### Crystals of space group P4/mmm that contain cobalt compared by elastic constant C44, density and mean nearest-neighbour distance

Listed below are 9 crystals of space group P4/mmm that contain cobalt with their elastic constant C44, density and mean nearest-neighbour distance, each worked out in MACE with MACE-MPA-0.

| crystal | C44 (GPa) | density (g/cm³) | mean nearest-neighbour distance (Å) |
|---|---|---|---|
| NbGaCo2 | 82 | 8.854 | 2.54 |
| FeCoNi2 | 129 | 8.593 | 2.49 |
| CoRuSn4 | 29 | 8.573 | 2.69 |
| TiCo6W | 156 | 10.369 | 2.54 |
| MgTiCo6C2 | 63 | 7.058 | 2.02 |
| CoPtW6 | 90 | 18.608 | 2.74 |
| Co3Ni | 142 | 8.943 | 2.48 |
| KYCo2O6 | 79 | 5.141 | 2.04 |
| GaCo4Ru3 | 115 | 10.147 | 2.57 |

Looking down the elastic constant C44 column, the largest value belongs to TiCo6W (156 GPa) and the smallest to CoRuSn4 (29 GPa). If you sort the crystals by density, the elastic constant C44 generally climbs along with it, if not at every single step. Not all crystals follow this pattern. The density is higher for CoPtW6 (18.608 g/cm³) than for Co3Ni (8.943 g/cm³), whereas the elastic constant C44 of CoPtW6 (90 GPa) is lower than that of Co3Ni (142 GPa). CoRuSn4 is a further exception. Its density is higher than that of KYCo2O6 (8.573 g/cm³ against 5.141 g/cm³), yet its elastic constant C44 is lower than that of KYCo2O6 (29 GPa against 79 GPa). With density values of 8.854 g/cm³ and 8.943 g/cm³, NbGaCo2 and Co3Ni are hard to tell apart, but their elastic constant C44 of 82 GPa and 142 GPa sets them clearly apart.